**Crystals that contain strontium: shear modulus, mean nearest-neighbour distance and transverse speed of sound**

The table lists shear modulus, mean nearest-neighbour distance and transverse speed of sound for 8 crystals that contain strontium. We compute every value with MACE-MPA-0, running MACE.

```
crystal     structure  shear modulus (GPa)  mean nearest-neighbour distance (Å)  transverse speed of sound (km/s)
SrSbNO2        I4/mcm                   85                                2.176                             3.692
BaSrHfNbO6       Pmmm                   78                                2.240                             3.377
Sr2LiReO6       Fm-3m                   48                                2.096                             2.786
BaSrCuO3         C2/m                   46                                2.198                             2.845
Sr2LaTaP4        C2/m                   37                                2.747                             2.676
Sr3Cd2O5         Immm                   37                                2.294                             2.564
BaSrSb2O6          Cm                   36                                2.174                             2.432
SrIn2SbP       P6_3mc                   20                                2.864                             1.971
```

When the shear modulus goes up, the transverse speed of sound mostly goes up with it. Take Sr2LiReO6 and BaSrCuO3. The shear modulus of Sr2LiReO6 is higher, 48 GPa against 46 GPa, but its transverse speed of sound, 2.786 km/s, is lower than that of BaSrCuO3, 2.845 km/s. The shear modulus runs from 20 GPa for SrIn2SbP up to 85 GPa for SrSbNO2.